Calculations with PET-MAD-S 1.6 in UPET yield the surface energy and mean nearest-neighbour distance of the 8 films that contain selenium in the table.

| crystal | crystal structure | film | surface energy (J/m²) | mean nearest-neighbour distance (Å) |
|---|---|---|---|---|
| Na2Se3(110) | Cmc2_1 | 17.3 Å | 0.18 | 2.6389 |
| Pb5Te3Se2(11-20) | R-3m | 4.5 Å | 0.22 | 2.9325 |
| SnPb2TeSe2(010) | Imm2 | 9.3 Å | 0.25 | 2.9567 |
| Ge2SnTe2Se(11-20) | P3m1 | 8.5 Å | 0.28 | 2.7343 |
| ZnCdHgSe3(11-20) | P3m1 | 8.4 Å | 0.28 | 2.5101 |
| Zn2TeSe(11-20) | R3m | 4.2 Å | 0.30 | 2.4332 |
| Zn4CdTeSe4(010) | Imm2 | 4.1 Å | 0.33 | 2.4187 |
| GaAgSe2(110) | I-42d | 6.3 Å | 0.37 | 2.4130 |

- Of the crystals listed, GaAgSe2(110) has the highest surface energy, at 0.37 J/m², and Na2Se3(110) the lowest surface energy, at 0.18 J/m².
- A larger mean nearest-neighbour distance mostly goes with a lower surface energy.
- The tendency does not hold for SnPb2TeSe2(010) and Na2Se3(110): the mean nearest-neighbour distance of SnPb2TeSe2(010) is larger (2.9567 Å against 2.6389 Å), but its surface energy, 0.25 J/m², is higher than that of Na2Se3(110), 0.18 J/m².